**Computed maximum zone-centre phonon frequency without LO shift and lattice parameter a for crystals of space group P2_12_12_1**

The table lists the maximum zone-centre phonon frequency without LO shift and lattice parameter a of 7 crystals of space group P2_12_12_1. All values were calculated with PBEsol in the unnamed plane-wave code.

| crystal | max. phonon at Γ, no LO shift (cm⁻¹) | a (Å) |
|---|---|---|
| Rb2PbO2 | 517 | 5.792 |
| Li2PbO2 | 576 | 5.268 |
| Na2PbO2 | 529 | 5.030 |
| Na2GeO2 | 672 | 4.982 |
| Ba3B2As4 | 1017 | 4.767 |
| Ba3B2P4 | 1162 | 4.692 |
| SeO2 | 926 | 4.293 |

Ba3B2P4 has the highest maximum zone-centre phonon frequency without LO shift in the table, at 1162 cm⁻¹. Rb2PbO2 has the lowest maximum zone-centre phonon frequency without LO shift, at 517 cm⁻¹. On the whole, the lattice parameter a drops as the maximum zone-centre phonon frequency without LO shift rises, though not in every case.

Li2PbO2 and Na2PbO2 are an exception. Li2PbO2 has a higher maximum zone-centre phonon frequency without LO shift than Na2PbO2 (576 cm⁻¹ and 529 cm⁻¹), but a larger lattice parameter a (5.268 Å and 5.030 Å). The 3 crystals that contain lead have a mean maximum zone-centre phonon frequency without LO shift of 541 cm⁻¹, the rest one of 944 cm⁻¹.